# Crystals of space group R3m: elastic constant C13, density and maximum zone-centre phonon frequency without LO shift

Calculations with GFN1-xTB in tblite 0.8.0 gave elastic constant C13, density and maximum zone-centre phonon frequency without LO shift for 9 crystals of space group R3m, as tabulated below.

```
crystal    C13 (GPa)  density (g/cm³)  max. phonon at Γ, no LO shift (cm⁻¹)
In4AsP2N        42.1             5.18                                   403
In5As2P3        43.1             5.00                                   345
In5P4N          44.0             4.77                                   417
HfSi4C5         79.8             4.75                                   854
Al3Ga2As5       37.4             4.37                                   359
AlIn4P5         44.3             4.19                                   370
AlInP2          42.1             3.56                                   373
B2PN            94.0             3.08                                   953
B4P3N           83.5             2.97                                   933
```

- In most pairs of crystals, the one with the higher elastic constant C13 also has the higher maximum zone-centre phonon frequency without LO shift.
- Compare AlIn4P5 and In4AsP2N: AlIn4P5 has the higher elastic constant C13 (44.3 GPa, 42.1 GPa), yet its maximum zone-centre phonon frequency without LO shift of 370 cm⁻¹ is lower than that of In4AsP2N, 403 cm⁻¹.
- B2PN has the highest elastic constant C13, 94.0 GPa, and Al3Ga2As5 the lowest, 37.4 GPa.